Point defects in crystals that contain sodium: defect formation energy and maximum shift of a host atom

This table presents the defect formation energy and maximum shift of a host atom of 9 point defects in crystals that contain sodium. The values were computed with SevenNet-l3i5+D3(BJ) using SevenNet.

```
crystal     crystal structure                                                                   defect  defect formation energy (eV)  max. shift of a host atom (Å)
NaH                    I4/mmm  O interstitial, +1% biaxial strain in the (001) plane, cell of 33 atoms                        -3.281                            1.0
NaLiTaNbO6                 R3                                        Li interstitial, cell of 41 atoms                        -1.395                            0.4
NaLiY2Se4                C2/m                                         Y interstitial, cell of 33 atoms                        -0.919                            3.6
KNaI2                    R-3m                                       K-on-Na antisite, cell of 28 atoms                        -0.401                            0.2
Na2HgO2                I4/mmm                                      Na-on-Hg antisite, cell of 25 atoms                         0.196                            0.1
NaPdPSe4               I4/mcm                                       P-on-Pd antisite, cell of 28 atoms                         1.078                            0.1
NaAs3H2O9                 P-1                                H vacancy (site 2 of 2), cell of 29 atoms                         2.769                            0.1
NaNO2                    Imm2                                             Na vacancy, cell of 31 atoms                         3.276                            0.4
NaLiNb2O6                  R3                                             Na vacancy, cell of 39 atoms                         4.571                            0.1
```

Among the crystals in the table, the Na vacancy in NaLiNb2O6 has the highest defect formation energy, at 4.571 eV, while the O interstitial in NaH has the lowest, at -3.281 eV. As a rule, those crystals whose defect formation energy is higher have a maximum shift of a host atom that is smaller.

Not every crystal fits. The Na vacancy in NaNO2 has a higher defect formation energy than the Na-on-Hg antisite in Na2HgO2 (3.276 eV against 0.196 eV), but a larger maximum shift of a host atom (0.4 Å against 0.1 Å). The 5 crystals that contain oxygen have a mean defect formation energy of 1.883 eV, compared with -0.881 eV for the others.